**Elastic constant C44, elastic constant C11 and transverse speed of sound for a set of crystals that contain germanium**

In this table, 17 crystals that contain germanium appear with their elastic constant C44, elastic constant C11 and transverse speed of sound. None of the numbers were measured. All were calculated with PET-OMat-S in UPET.

| crystal | C44 (GPa) | C11 (GPa) | transverse speed of sound (km/s) |
|---|---|---|---|
| GeSe2 (I-42d) | 14 | 27.4 | 1.5 |
| Ge6SnPb (P3m1) | 11 | 71.9 | 1.7 |
| GePbTeSe (P4/mmm) | 13 | 74.0 | 1.9 |
| Ni2Pt2SiGe (P4mm) | 39 | 237.4 | 2.0 |
| GeSnSeS (R3m) | 27 | 75.7 | 2.0 |
| PtIrGe (half-Heusler) | 48 | 286.8 | 2.1 |
| ZrPtGe (half-Heusler) | 69 | 196.9 | 2.4 |
| Ge4SnSe3S2 (R-3m) | 47 | 91.9 | 2.4 |
| Ge3SeS2 (P-3m1) | 52 | 100.5 | 2.7 |
| ZrNbSiGe (R3m) | 94 | 185.6 | 2.7 |
| Fe3Ge (Cu3Au type) | 98 | 193.6 | 2.8 |
| AlCo2Ge2 (P-3m1) | 57 | 212.3 | 3.1 |
| Mn4Co2SiGe (P-4m2) | 134 | 353.6 | 3.6 |
| Ti4Co7Si3Ge3 (R3m) | 100 | 327.0 | 3.9 |
| Mg4SiGeO8 (P3m1) | 68 | 152.0 | 4.1 |
| Si3Ge3N8 (R3) | 108 | 405.5 | 5.1 |
| Ge3C5 (P-43m) | 216 | 397.9 | 5.8 |

At the top end of the transverse speed of sound range stands Ge3C5 with 5.8 km/s. The bottom end is GeSe2 with 1.5 km/s. Sorting by elastic constant C44 brings out a trend: the transverse speed of sound is mostly higher where the elastic constant C44 is higher, even if not in every case. One exception is Fe3Ge: its elastic constant C44 is higher than that of Mg4SiGeO8 (98 GPa against 68 GPa), yet its transverse speed of sound is lower, at 2.8 km/s against 4.1 km/s. With an elastic constant C44 of 94 GPa against 57 GPa for AlCo2Ge2, ZrNbSiGe has the higher elastic constant C44 of the two. Here too the tendency fails, since the transverse speed of sound of ZrNbSiGe (2.7 km/s) is lower than that of AlCo2Ge2 (3.1 km/s).